**Calculated formation energy and volume per atom for crystals that contain carbon**

CP2K was used to calculate formation energy and volume per atom at the PBE level for 12 crystals that contain carbon, and the table reports the values obtained.

| crystal | formation energy (eV/atom) | volume per atom (Å³) |
|---|---|---|
| TaNb2CN2 (Immm) | −0.8957 | 10.9 |
| HfCrCN (R3m) | −0.8845 | 10.7 |
| NbMoCN (Pm) | −0.5076 | 10.8 |
| TiAlWC (P-6m2) | −0.4028 | 13.5 |
| HfC (WC type) | −0.2996 | 13.1 |
| Sn15C (Amm2) | 0.2095 | 34.1 |
| TaGaC2 (P3m1) | 0.2782 | 13.8 |
| Si3C (R3m) | 0.2805 | 14.8 |
| Re6SiGeC2 (P4/mmm) | 0.4999 | 13.4 |
| NbGeSnC (Pmm2) | 0.5604 | 20.4 |
| Cd2ReC2 (Imm2) | 1.0540 | 19.4 |
| SiGe4C3 (P3m1) | 1.1269 | 15.7 |

The largest volume per atom in the table belongs to Sn15C (34.1 Å³), the smallest to HfCrCN (10.7 Å³). The data show a tendency for a higher formation energy to go with a larger volume per atom. Re6SiGeC2 and Sn15C deviate from this tendency. Re6SiGeC2 has the higher formation energy of the two (0.4999 eV/atom against 0.2095 eV/atom), yet its volume per atom is smaller than that of Sn15C (13.4 Å³ against 34.1 Å³). Another exception occurs for SiGe4C3 relative to NbGeSnC. Formation energy: 1.1269 eV/atom for SiGe4C3, 0.5604 eV/atom for NbGeSnC, so the formation energy of SiGe4C3 is higher. Volume per atom: 15.7 Å³ for SiGe4C3, 20.4 Å³ for NbGeSnC, so the volume per atom of SiGe4C3 is smaller. Of the crystals in the table, 3 contain nitrogen. Their mean volume per atom is 10.8 Å³, compared with 17.6 Å³ for the others.